### Table of maximum zone-centre phonon frequency without LO shift and Young's modulus for crystals of space group P3m1 that contain antimony

The table below lists the maximum zone-centre phonon frequency without LO shift and Young's modulus of 15 crystals of space group P3m1 that contain antimony, all calculated with PET-MAD-S 1.6 in UPET.

| crystal | max. phonon at Γ, no LO shift (cm⁻¹) | Young's modulus (GPa) |
|---|---|---|
| K2Cd2SbP | 190.71 | 27.7 |
| In3Sb2P | 298.33 | 57.6 |
| AlGaSbP | 412.66 | 85.0 |
| PdPtSbAs | 185.27 | 65.5 |
| Ga5InSb4As2 | 256.18 | 76.9 |
| Ga6SbAs3N2 | 615.50 | 88.7 |
| In4SbAs2P | 303.53 | 65.0 |
| Ga8Sb3As2P3 | 360.88 | 94.6 |
| Ga2BSb2As | 592.47 | 105.5 |
| Ga6Sb3AsP2 | 355.07 | 91.5 |
| GaIn5Sb6 | 204.64 | 54.1 |
| CdPdPtSb | 177.99 | 71.3 |
| Al3Ga3Sb5As | 337.58 | 77.8 |
| InB5Sb4As2 | 638.89 | 149.5 |
| GaIn5SbAs5 | 246.02 | 67.3 |

The highest maximum zone-centre phonon frequency without LO shift in the table belongs to InB5Sb4As2 (638.89 cm⁻¹), and the lowest to CdPdPtSb (177.99 cm⁻¹). As a rule of thumb for this table, a higher maximum zone-centre phonon frequency without LO shift goes along with a higher Young's modulus, though not in every case. In3Sb2P and CdPdPtSb break the pattern: In3Sb2P has the higher maximum zone-centre phonon frequency without LO shift of the two (298.33 cm⁻¹ versus 177.99 cm⁻¹), and still its Young's modulus (57.6 GPa) is lower than that of CdPdPtSb (71.3 GPa).